## Calculated band gap and electron affinity of sheets that contain selenium

Here we consider 8 sheets that contain selenium and report their band gap and electron affinity, which were calculated at the PBE level with GPAW 26.7.0. Structural relaxation had been carried out beforehand with r2SCAN, and these structures were used without change.

```
crystal       band gap (eV)  electron affinity (eV)
Al6Se5S                 2.0                    3.86
Al4Se3S                 2.0                    3.89
WMoSeS3                 1.6                    4.02
VReSe4                  1.0                    4.19
Bi2Sb4Te3Se6            0.7                    4.54
ZrSn2Se5S               0.4                    5.46
In2Sb4Te3Se6            0.3                    4.87
ZrSn2Se6                0.3                    5.49
```

The band gap and the electron affinity broadly move in opposite directions: where the band gap is larger, the electron affinity is usually smaller. An example of an exception is provided by ZrSn2Se5S and In2Sb4Te3Se6. The band gap is larger for ZrSn2Se5S (0.4 eV) than for In2Sb4Te3Se6 (0.3 eV), but the electron affinity is larger for ZrSn2Se5S, at 5.46 eV against 4.87 eV. The largest electron affinity in the table belongs to ZrSn2Se6 (5.49 eV), and the smallest to Al6Se5S (3.86 eV).